Below are 11 crystals that contain zirconium. Their volume per atom and formation energy come from calculations with PBE in VASP. The mean atomic mass follows from the formula alone. It is not a result of the calculations.

```
crystal        structure  mean atomic mass (u)  volume per atom (Å³)  formation energy (eV/atom)
ZrGe           NiAs type                  81.9                 21.56                       -0.58
ZrTa3Si8            Amm2                  71.6                 15.51                       -0.36
Zr6Fe8Cu15         Fm-3m                  67.1                 14.14                       -0.01
Zr3TiMn8            P3m1                  63.4                 13.95                       -0.19
Zr4HfTi2NbSi8         Pm                  59.8                 16.70                       -0.83
Zr4Ti2NbMoSi8         Cm                  54.6                 16.33                       -0.72
Sr3ZrMoO7           I4mm                  46.8                 14.56                       -2.81
ZrHfTi4N6           P3m1                  45.4                 10.39                       -1.71
ZrVCN                R3m                  42.0                 10.71                       -0.98
Sr3ZrTi2O9        P4/mmm                  39.6                 13.07                       -3.18
ZrSiO4            I4_1/a                  30.6                 10.08                       -3.07
```

- Crystals with a larger volume per atom mostly have a higher mean atomic mass as well. This is a trend, not a strict rule.
- Zr4Ti2NbMoSi8 does not fit the trend when compared with Zr6Fe8Cu15. It has the larger volume per atom of the two (16.33 Å³ and 14.14 Å³). However, its mean atomic mass is lower (54.6 u and 67.1 u).
- Zr4HfTi2NbSi8 and ZrTa3Si8 are also an exception. Zr4HfTi2NbSi8 has the larger volume per atom (16.70 Å³ against 15.51 Å³), but its mean atomic mass is lower (59.8 u against 71.6 u).
- ZrGe has the largest volume per atom in the table, at 21.56 Å³. ZrSiO4 has the smallest volume per atom, at 10.08 Å³.

PBE usually gives volumes slightly larger than measured ones. So the densities are slightly too low.